The table lists maximum atomic spin moment and density of states near the Fermi level for 6 films with (110) faces, calculated with optB88-vdW in SIESTA. Geometries come from an earlier relaxation with PBE.

```
crystal       crystal structure    film  max. spin moment of an atom (μB)  DOS within 0.2 eV of the Fermi level (states/eV per atom)
Co2RhRu(110)             P4/mmm   7.4 Å                             1.505                                                       1.72
Fe(110)                     bcc  16.0 Å                             2.620                                                       1.05
FeRh(110)             CsCl type   8.5 Å                             3.219                                                       0.85
MnFeNi2(110)               Pmmm   8.3 Å                             3.872                                                       0.75
MnAl2Cu(110)             P4/mmm   8.0 Å                             3.022                                                       0.59
Al2CoRh(110)             P4/mmm  10.4 Å                             0.150                                                       0.53
```

The density of states near the Fermi level ranges from 0.53 states/eV per atom for Al2CoRh(110) to 1.72 states/eV per atom for Co2RhRu(110). The maximum atomic spin moment and the density of states near the Fermi level show no clear relation in this table.